### Table of calculated lattice parameter b and lattice parameter a for crystals of space group Immm that contain nitrogen

Listed below are the lattice parameter b and lattice parameter a of 11 crystals of space group Immm that contain nitrogen, as calculated with PET-OMAD-S using UPET 0.3.1. The column for the mean atomic mass contains no calculated results, since this quantity is determined by the formula.

```
crystal     b (Å)  mean atomic mass (u)   a (Å)
Y2Sc3N5     4.653                  38.3  3.2594
YSc2N3      4.625                  36.8  3.2457
Zr3CN2      4.587                  52.3  3.2467
Sc5In2N7    4.532                  39.5  3.2037
Zr2HfN3     4.531                  67.2  3.2006
ZrHf4N5     4.507                  87.5  3.1871
ZrHf2Nb2N5  4.453                  70.4  3.1448
Zr2Nb3CN4   4.431                  52.9  3.1517
Sc2AlN3     4.418                  26.5  3.0525
HfTi2CN2    4.389                  52.4  3.0627
ZrTi4N5     4.294                  35.3  3.0220
```

In general, a larger lattice parameter a is accompanied by a larger lattice parameter b. An exception to this trend is Zr3CN2: its lattice parameter a is larger than that of YSc2N3 (3.2467 Å vs 3.2457 Å), yet its lattice parameter b is smaller (4.587 Å vs 4.625 Å). Of the crystals listed, Y2Sc3N5 has the largest lattice parameter a (3.2594 Å) and ZrTi4N5 the smallest lattice parameter a (3.0220 Å).